**Films with (100) faces compared by minimum direct gap and electron affinity**

Here we collect the minimum direct gap and electron affinity of 9 films with (100) faces. Every value was calculated with PBEsol, using VASP.

| crystal | crystal structure | film | minimum direct gap (eV) | electron affinity (eV) |
|---|---|---|---|---|
| GaCuO2(100) | Pna2_1 | 13.3 Å | 0.33 | 4.8 |
| Ba5P4(100) | Pnma | 8.3 Å | 0.61 | 1.5 |
| CdHgS2(100) | Pca2_1 | 10.8 Å | 0.95 | 4.8 |
| BaZnAsF(100) | P4/nmm | 8.4 Å | 0.97 | 2.6 |
| Mg5Zn10Te9S6(100) | – | 11 Å, S at the surface | 1.34 | 4.1 |
| Hf5S2O8(100) | – | 12 Å, S at the surface | 1.49 | 5.1 |
| Be4CdSe5(100) | I-4m2 | 7.4 Å | 1.87 | 3.6 |
| HfTiO4(100) | P2_1 | 14.6 Å | 2.29 | 5.0 |
| KLaC2O6(100) | Pmn2_1 | 5.1 Å | 3.69 | 2.3 |

Of all the crystals in the table, KLaC2O6(100) has the largest minimum direct gap at 3.69 eV, while GaCuO2(100) has the smallest minimum direct gap at 0.33 eV. We looked for a connection between the minimum direct gap and the electron affinity in these data, but there is no clear one.